Below you will find 13 films that contain sulfur, each with its work function, density of states near the Fermi level and surface energy. These numbers were calculated, not measured: the method is PBEsol, and the program is VASP.

| crystal | crystal structure | film | work function (eV) | DOS within 0.2 eV of the Fermi level (states/eV per atom) | surface energy (J/m²) |
|---|---|---|---|---|---|
| CuAsS(010) | Pnma | 7.5 Å | 5.1 | 0.30 | 0.508 |
| PdSeS(001) | P2_1/c | 8.7 Å | 4.8 | 0.30 | 0.602 |
| NaCu4S4(11-20) | P-3m1 | 7.5 Å | 4.8 | 0.34 | 0.503 |
| NiS(11-20) | R3m | 18.8 Å | 5.3 | 0.45 | 0.802 |
| IrS2(001) | Pa-3 | 8.5 Å | 5.0 | 0.46 | 0.727 |
| ZnCoSO(11-20) | P3m1 | 5.2 Å | 5.0 | 0.52 | 0.216 |
| BaNiS2(100) | P4/nmm | 10.8 Å | 4.0 | 0.55 | 0.723 |
| CoMo2S4(100) | C2/m | 16.6 Å | 3.9 | 0.57 | 2.642 |
| NiSeS(001) | P2_1/c | 8.6 Å | 4.9 | 0.63 | 0.371 |
| CoSbS(100) | Pmn2_1 | 9.0 Å | 4.8 | 0.69 | 1.276 |
| Ti2FeS4(001) | C2/m | 5.1 Å | 5.1 | 0.71 | 1.636 |
| Pd4S(100) | P-42_1c | 5.1 Å | 5.1 | 1.04 | 1.199 |
| NaPrS2(11-20) | R-3m | 8.1 Å | 3.4 | 1.61 | 0.785 |

For this set of crystals, there is no clear link between the density of states near the Fermi level and the work function.